### Films that contain tellurium: band gap and surface energy

I run r2SCAN calculations in GPAW 26.7.0 for 12 films that contain tellurium, and the table shows the resulting band gap and surface energy.

| crystal | crystal structure | film | band gap (eV) | surface energy (J/m²) |
|---|---|---|---|---|
| Cd4TeSeS2(010) | Cm | 4.3 Å | 2.64 | 0.28 |
| ZnTe(110) | zinc blende | 13.1 Å | 2.17 | 0.32 |
| ZnBeHgTe3(010) | Cm | 6.4 Å | 1.87 | 0.28 |
| MgCdHgTe3(010) | Imm2 | 6.9 Å | 1.71 | 0.29 |
| HgZnTe2(11-20) | R3m | 8.9 Å | 1.47 | 0.19 |
| Sn3TeSe2(11-20) | P-3m1 | 4.4 Å | 1.29 | 0.14 |
| AuTeI(001) | P2_1/c | 10.7 Å | 1.25 | 0.18 |
| PbTe(001) | rock salt | 16.1 Å | 1.14 | 0.22 |
| GeSn2Te2Se(11-20) | P3m1 | 4.3 Å | 1.10 | 0.18 |
| Ge2TeSe(010) | Cm | 6.1 Å | 0.94 | 0.36 |
| Sn2TeSe(11-20) | R-3m | 6.5 Å | 0.00 | 0.46 |
| GaSnTe2(110) | P4/mmm | 15.2 Å | 0.00 | 0.19 |

Sn3TeSe2(11-20) has the lowest surface energy, 0.14 J/m², and Sn2TeSe(11-20) the highest, 0.46 J/m². The band gap tells you little about the surface energy here. The two show no clear link in this table.